**Calculated volume per atom, density and formation energy of crystals of two elements**

Here are the volume per atom, density and formation energy I calculated for 15 crystals of two elements, using PBE as implemented in Quantum ESPRESSO. The volumes from PBE are usually slightly larger than measured ones, and the densities correspondingly slightly too low.

```
crystal	structure	volume per atom (Å³)	density (g/cm³)	formation energy (eV/atom)
KCl	rock salt	32.14	1.926	-2.00
Li2Zn	P6/mmm	15.35	2.858	-0.14
TiSi	I-4m2	15.99	3.945	-0.29
MnO2	Fd-3m	11.22	4.288	-1.64
Al3Cu2	P-3m1	14.93	4.628	-0.17
SiGe7	P3m1	23.32	4.775	0.02
Ta2S5	Cmmm	24.71	5.012	-0.64
CuSe	P6_3/mmc	20.46	5.784	-0.12
ZrTe	WC type	24.34	7.465	-0.91
SiPb	NiAs type	25.61	7.629	0.58
In3Ni2	P-3m1	18.29	8.385	-0.16
Ni3Cu5	P2/m	11.44	8.961	0.03
Cu3Au	Cu3Au type	13.46	11.958	-0.04
TaCu	CsCl type	15.14	13.407	0.19
Ni3Pt2	I4/mmm	12.91	14.565	-0.01
```

Ni3Pt2 comes out with the highest density in the table (14.565 g/cm³), and KCl with the lowest density (1.926 g/cm³). The density and the formation energy broadly go together here, so that a higher density usually comes with a higher formation energy. Not every pair fits, though. ZrTe has a density of 7.465 g/cm³ and Li2Zn one of 2.858 g/cm³, so ZrTe is the one with the higher density, and still its formation energy of −0.91 eV/atom is lower than the −0.14 eV/atom of Li2Zn. In3Ni2 and SiGe7 go against it too, since In3Ni2 has the higher density (8.385 g/cm³ against 4.775 g/cm³) and yet its formation energy is lower than that of SiGe7 (−0.16 eV/atom against 0.02 eV/atom). If you separate out the 3 crystals that contain nickel, their mean density is 10.637 g/cm³, against 6.140 g/cm³ for the remaining ones.